For 8 crystals of space group P-4m2, we worked out the minimum direct gaps. The method was PBE, and the program was Elk. The table shows the values. Before these calculations, the structures had been relaxed with a different method, PBEsol. The mean atomic mass follows from the formula alone. It is not a result of the calculations.

| crystal | mean atomic mass (u) | minimum direct gap (eV) |
|---|---|---|
| Ga2SbP | 73 | 0.17 |
| GaInN2 | 53 | 0.37 |
| B2SbAs | 55 | 0.89 |
| RbYCdN2 | 63 | 1.23 |
| Al2AsP | 40 | 1.46 |
| Al4AsP3 | 34 | 1.49 |
| AlInP2 | 51 | 1.76 |
| NbInO4 | 45 | 2.37 |

In the table, the minimum direct gap ranges from 0.17 eV for Ga2SbP to 2.37 eV for NbInO4. So NbInO4 has the largest minimum direct gap and Ga2SbP the smallest minimum direct gap. Crystals with a higher mean atomic mass mostly have a smaller minimum direct gap. This is a trend, not a strict rule. Compare RbYCdN2 with GaInN2. The mean atomic mass is higher for RbYCdN2 (63 u) than for GaInN2 (53 u). But the minimum direct gap of RbYCdN2 (1.23 eV) is larger than that of GaInN2 (0.37 eV). AlInP2 and Al2AsP do not follow the trend either. The minimum direct gap of AlInP2 (1.76 eV) is larger than the minimum direct gap of Al2AsP (1.46 eV). This is even though the mean atomic mass of AlInP2 (51 u) is higher than that of Al2AsP (40 u).